Below are 14 crystals that contain indium with their band gaps. The values come from PBE0 calculations run in VASP. The structures come from an earlier relaxation with PBEsol. No calculation lies behind the mean atomic mass. It follows directly from the formula.

```
crystal             band gap (eV)  mean atomic mass (u)
In3SbAs2 (Cmc2_1)           0.281                102.68
AlGaIn2Sb4 (I-42m)          1.634                101.67
In3SbAsP (P3m1)             0.443                 95.35
In5CuSe8 (P-42m)            1.761                 90.67
GaInSbP (R3m)               1.363                 84.32
AlGaIn2As2P2 (Cm)           2.170                 67.27
YInN2 (P-4m2)               2.252                 57.94
AlGaIn6N8 (Cm)              2.251                 56.11
Ga3InP4 (P-4m2)             2.929                 55.99
V2InTlO6 (R3)               4.218                 51.71
ScInN2 (P3m1)               3.203                 46.95
InBN2 (P3m1)                2.627                 38.41
YSc4AlInN7 (Cm)             2.420                 36.33
Li4VInO6 (Cm)               4.814                 24.13
```

Li4VInO6 has the largest band gap in the table, 4.814 eV. The smallest band gap belongs to In3SbAs2, at 0.281 eV. Crystals with a larger band gap tend to have a lower mean atomic mass. Compare V2InTlO6 with YSc4AlInN7. With 4.218 eV against 2.420 eV, V2InTlO6 has the larger band gap. Its mean atomic mass, however, is higher, at 51.71 u against 36.33 u. Crystals that contain antimony, 4 in all, average 0.930 eV in band gap, against 2.865 eV for the rest.